We consider here 14 crystals with the cubic perovskite structure, whose lattice parameter a, density of states near the Fermi level and density were computed with r2SCAN in VASP and are listed in the table that follows. The mean atomic mass is not a result of the calculations but follows directly from the chemical formula.

| crystal | a (Å) | DOS within 0.2 eV of the Fermi level (states/eV per atom) | density (g/cm³) | mean atomic mass (u) |
|---|---|---|---|---|
| RuBiO3 | 3.956 | 0.58 | 9.6 | 71.61 |
| TaPbO3 | 4.049 | 0.42 | 10.9 | 87.23 |
| ScInO3 | 4.022 | 0.41 | 5.3 | 41.55 |
| NbPbO3 | 4.058 | 0.39 | 8.6 | 69.62 |
| TiPbSe3 | 4.996 | 0.39 | 6.6 | 98.40 |
| VPbO3 | 3.878 | 0.30 | 8.7 | 61.23 |
| KTaS3 | 4.841 | 0.29 | 4.6 | 63.25 |
| KPtF3 | 4.320 | 0.26 | 6.0 | 58.23 |
| LaCuO3 | 3.843 | 0.22 | 7.3 | 50.09 |
| NaWO3 | 3.886 | 0.20 | 7.2 | 50.97 |
| LiWO3 | 3.866 | 0.20 | 6.9 | 47.76 |
| CsMoF3 | 4.502 | 0.16 | 5.2 | 57.17 |
| CsHgBr3 | 5.610 | 0.15 | 5.4 | 114.64 |
| RbHgBr3 | 5.577 | 0.15 | 5.0 | 105.15 |

The mean atomic mass and the lattice parameter a broadly rise together: where the one is higher, the other is usually larger as well. Compare RuBiO3 with CsMoF3. With 71.61 u against 57.17 u, RuBiO3 has a higher mean atomic mass, yet its lattice parameter a of 3.956 Å is smaller than the 4.502 Å of CsMoF3. Down the group, the lattice parameter a follows no single direction: VPbO3 3.878 Å, NbPbO3 4.058 Å, TaPbO3 4.049 Å. No crystal in the table exceeds CsHgBr3 in lattice parameter a (5.610 Å), and none falls below LaCuO3 (3.843 Å). If one separates the 8 crystals that contain oxygen from the others, the mean lattice parameter a is 3.945 Å in the first group and 4.974 Å in the second.